These 6 crystals of two elements are listed with their density, minimum optical phonon frequency and mean nearest-neighbour distance, which we calculated with r2SCAN in the unnamed code. The mean atomic mass is not a calculated result. It follows directly from the formula.

```
crystal  structure  density (g/cm³)  min. optical phonon at Γ (cm⁻¹)  mean nearest-neighbour distance (Å)  mean atomic mass (u)
GeSn          Pmma              5.5                            53.37                                2.599                    96
CeO2        rutile              6.0                            64.96                                2.255                    57
Ge3P4         P31c              3.7                            60.87                                2.325                    49
Cu2O         Pn-3m              6.2                            72.04                                1.838                    48
SrC2        I4/mmm              3.2                           196.47                                1.761                    37
BeO       wurtzite              3.0                           340.14                                1.643                    13
```

The highest minimum optical phonon frequency belongs to BeO, at 340.14 cm⁻¹, and the lowest minimum optical phonon frequency to GeSn, at 53.37 cm⁻¹. If you line the crystals up by minimum optical phonon frequency, their mean nearest-neighbour distance runs in exactly the opposite sequence.